The following table contains the density, minimum direct gap and maximum zone-centre phonon frequency without LO shift of 6 crystals of space group P4_2/nmc. All values are calculated, using PBEsol in Quantum ESPRESSO.

```
crystal  density (g/cm³)  minimum direct gap (eV)  max. phonon at Γ, no LO shift (cm⁻¹)
NaBH4              1.191                    6.069                                2414.2
LiClO4             1.967                    5.608                                1137.7
RbClO4             2.915                    5.597                                1125.1
ZrS2               4.300                    0.791                                 368.4
TiO2               4.569                    2.489                                 670.2
ZrO2               6.149                    4.123                                 640.6
```

In most cases, a crystal with a higher maximum zone-centre phonon frequency without LO shift has a lower density. Comparing TiO2 with ZrS2 gives a counterexample. The maximum zone-centre phonon frequency without LO shift is higher for TiO2 (670.2 cm⁻¹ against 368.4 cm⁻¹), while the density is higher (4.569 g/cm³ against 4.300 g/cm³). Of the crystals in the table, ZrO2 has the highest density (6.149 g/cm³) and NaBH4 the lowest (1.191 g/cm³).